## Crystals of space group P3m1, with density and mean nearest-neighbour distance

Calculated density and mean nearest-neighbour distance are tabulated for 13 crystals of space group P3m1. Calculations were done with PET-OMat-S in UPET. Mean atomic masses are taken from the formulas, not from the calculations.

\begin{tabular}{lrrr}
\hline
crystal & density (g/cm³) & mean atomic mass (u) & mean nearest-neighbour distance (Å) \\
\hline
LiInTe2 & 5.1 & 94.24 & 2.837 \\
Zn5CuTe6 & 5.5 & 96.34 & 2.646 \\
Al3InN4 & 4.4 & 31.47 & 1.925 \\
NiCu2Ag & 9.3 & 73.41 & 2.549 \\
Hf5TaC4 & 12.4 & 112.14 & 2.229 \\
YTiCdSi2 & 4.7 & 61.07 & 2.668 \\
ZnSiSb2 & 4.9 & 84.25 & 2.622 \\
MgCd5Se4S2 & 4.8 & 80.53 & 2.615 \\
Si3PbC4 & 5.7 & 42.44 & 1.923 \\
MgZnCdTe3 & 4.8 & 97.48 & 2.760 \\
MgZn5O6 & 5.0 & 37.27 & 2.001 \\
ZrSi2Ge3 & 4.2 & 60.88 & 2.459 \\
VSnBC & 6.0 & 48.12 & 2.021 \\
\hline
\end{tabular}

Where the mean atomic mass is higher, the mean nearest-neighbour distance is usually larger as well. Compare Hf5TaC4 (mean atomic mass 112.14 u, mean nearest-neighbour distance 2.229 Å) with YTiCdSi2 (mean atomic mass 61.07 u, mean nearest-neighbour distance 2.668 Å). Hf5TaC4 has the higher mean atomic mass, yet the smaller mean nearest-neighbour distance. Of all entries, LiInTe2 has the largest mean nearest-neighbour distance (2.837 Å) and Si3PbC4 the smallest (1.923 Å).